### Calculated effective electron mass, band gap and effective hole mass of single layers

The table below gathers 8 single layers and gives their effective electron mass, band gap and effective hole mass, all calculated with r2SCAN+D3(BJ) in VASP. The crystal structures used here had previously been brought to equilibrium with PBE+D3(BJ).

| crystal | electron mass (mₑ) | band gap (eV) | hole mass (mₑ) |
|---|---|---|---|
| Bi2Se3 | 0.13 | 1.3 | 0.7 |
| AlGaIn2Te2Se2 | 0.22 | 1.6 | 0.3 |
| Bi2Sb4Te3Se6 | 0.12 | 1.1 | 1.1 |
| As2Te3 | 0.12 | 0.8 | 0.3 |
| PbO | 0.33 | 2.8 | 0.6 |
| SnS2 | 0.38 | 1.9 | 0.5 |
| InTe | 0.35 | 2.0 | 2.8 |
| GaInSe2 | 0.18 | 2.0 | 3.1 |

Averaged over the 4 crystals that contain selenium, the effective electron mass comes to 0.16 mₑ. The remaining crystals average 0.29 mₑ. As a rule, crystals with a larger band gap here also have a larger effective electron mass, though the pattern is not without exceptions. The comparison between PbO and SnS2 breaks the pattern. The band gap is 2.8 eV for PbO and 1.9 eV for SnS2, but the effective electron mass of PbO, 0.33 mₑ, is smaller than the 0.38 mₑ found for SnS2.